Crystals of space group Cmmm: calculated electron mean free path at 300 K, formation energy and electron–phonon coupling constant

Calculated values of the electron mean free path at 300 K, formation energy and electron–phonon coupling constant for 10 crystals of space group Cmmm are summarized below. The calculations used PBEsol as implemented in the unnamed code.

```
crystal   electron mean free path at 300 K (nm)  formation energy (eV/atom)  electron–phonon coupling λ
TiW                                        2.99                      -0.028                        0.87
Ta3NbC4                                    4.47                      -0.675                        0.77
Nb3Ag                                      6.49                       0.048                        0.47
Ti4C3O                                     8.12                      -1.434                        0.37
Y3ZrN4                                    12.92                      -1.893                        0.32
TaNbMo2                                   13.64                      -0.094                        0.31
Al3RhRu2                                  10.93                      -0.807                        0.29
Co2WMo                                    11.57                       0.002                        0.27
HfTaMo4                                   17.29                      -0.141                        0.22
Al3NiRu2                                  29.65                      -0.713                        0.12
```

- The data give no clear sign that the formation energy depends on the electron mean free path at 300 K.
- A mean formation energy of -0.078 eV/atom is found for the 3 crystals that contain molybdenum, compared with -0.786 eV/atom for the rest.
- The formation energy ranges from -1.893 eV/atom for Y3ZrN4 to 0.048 eV/atom for Nb3Ag.